### Results table: elastic constant C12, formation energy and mean nearest-neighbour distance of crystals that contain aluminium

For 8 crystals that contain aluminium, the elastic constant C12, formation energy and mean nearest-neighbour distance were calculated in MACE at the MACE-MPA-0+D3(BJ) level and are listed below.

| crystal | structure | C12 (GPa) | formation energy (eV/atom) | mean nearest-neighbour distance (Å) |
|---|---|---|---|---|
| Al5SbAs4 | R3m | 59.8 | −0.3386 | 2.47 |
| Al4SbAsP2 | P-42m | 71.8 | −0.3726 | 2.42 |
| Sc3AlGaN5 | I4mm | 79.8 | −1.4701 | 2.13 |
| YAlO3 | cubic perovskite | 115.4 | −3.4593 | 2.00 |
| ScAlIn2N4 | P-42m | 115.6 | −0.7914 | 2.00 |
| LaLuAl2O6 | P4/mmm | 134.8 | −3.4927 | 2.00 |
| MgAl4CdO8 | F-43m | 160.0 | −2.9088 | 1.94 |
| AlO | I4/mmm | 195.7 | −2.5338 | 1.91 |

At the top of the elastic constant C12 range sits AlO with 195.7 GPa. At the bottom is Al5SbAs4 with 59.8 GPa. As a general tendency, a higher elastic constant C12 goes with a smaller mean nearest-neighbour distance in this table. Mean elastic constant C12: 151.5 GPa for the 4 crystals that contain oxygen, 81.8 GPa for all others.